### Calculated minimum optical phonon frequency, maximum zone-centre phonon frequency without LO shift and lattice parameter a of crystals of space group Pa-3

Calculations with PBE in CP2K 2026.2 supplied the minimum optical phonon frequency, maximum zone-centre phonon frequency without LO shift and lattice parameter a of the 12 crystals of space group Pa-3 shown in the table.

| crystal | min. optical phonon at Γ (cm⁻¹) | max. phonon at Γ, no LO shift (cm⁻¹) | a (Å) |
|---|---|---|---|
| HfO2 | -127.09 | 678.43 | 5.1579 |
| GeO2 | 168.72 | 651.26 | 4.7995 |
| TiO2 | -260.94 | 649.15 | 4.8957 |
| FeS2 | 213.08 | 426.76 | 5.4119 |
| PtAs2 | 97.39 | 272.77 | 6.0710 |
| RuTe2 | 98.05 | 219.92 | 6.5223 |
| PdSe2 | 69.04 | 207.49 | 6.2979 |
| CoSb2 | 33.34 | 199.45 | 6.3198 |
| PtSb2 | 72.27 | 186.38 | 6.5895 |
| PdSb2 | 59.66 | 182.99 | 6.6156 |
| AuSb2 | 41.06 | 152.05 | 6.8155 |
| PdTe2 | 59.69 | 151.87 | 6.7442 |

- Among the crystals listed, FeS2 has the highest minimum optical phonon frequency, at 213.08 cm⁻¹, and TiO2 the lowest minimum optical phonon frequency, at -260.94 cm⁻¹.
- Across the table, the minimum optical phonon frequency and the maximum zone-centre phonon frequency without LO shift vary without a recognizable connection.
- Averaged over the 3 crystals that contain oxygen, the minimum optical phonon frequency is -73.10 cm⁻¹, compared with 82.62 cm⁻¹ for the remaining entries.

Following common practice, the table gives imaginary phonon frequencies as negative numbers. A structure with such a frequency is not stable in the form shown.